This table lists 12 films that contain tellurium. For each one it gives the ionisation energy, electron affinity and minimum direct gap. All values were calculated with LDA in PySCF 2.15.1. The geometries here were relaxed with PBE first. These calculations used them as they were.

```
crystal            crystal structure                     film  ionisation energy (eV)  electron affinity (eV)  minimum direct gap (eV)
TlMo3Te3(0001)                P6_3/m                    9.2 Å                   4.788                    4.59                    0.197
Ge2SnTe2S(010)                    Cm                    8.4 Å                   4.981                    4.19                    0.949
Pb2TeS(11-20)                   R-3m                    4.4 Å                   5.141                    3.73                    1.520
Hg2TeSe(11-20)                  P3m1                    9.1 Å                   5.462                    4.72                    0.748
PbTe(001)                  rock salt                   13.1 Å                   4.992                    3.96                    1.037
GeSn4Te4Se(11-20)                R3m                    8.8 Å                   4.936                    4.29                    0.758
Ge2SnTe3(010)                     Cm                    8.6 Å                   5.041                    4.37                    0.814
Pb3Te2Se(10-10)                P-3m1                   15.8 Å                   4.845                    4.29                    0.561
CdSnTe2(11-20)                  R-3m                    8.9 Å                   4.833                    4.53                    0.902
Li4In2Te3(111)                     –  11 Å, In at the surface                   4.607                    2.99                    1.845
CdTe(110)                zinc blende                   11.7 Å                   5.431                    4.22                    1.209
Li2Te(111)                         –  11 Å, Li at the surface                   4.884                    1.89                    2.990
```

Which crystal has the largest minimum direct gap? That's Li2Te(111), at 2.990 eV. The smallest belongs to TlMo3Te3(0001), at 0.197 eV. Put the minimum direct gap next to the electron affinity. Mostly, when one goes up, the other goes down. The trend isn't perfect. Compare CdSnTe2(11-20) with Pb3Te2Se(10-10). Minimum direct gap: 0.902 eV and 0.561 eV. Electron affinity: 4.53 eV and 4.29 eV. So CdSnTe2(11-20) has the larger minimum direct gap, but its electron affinity is larger.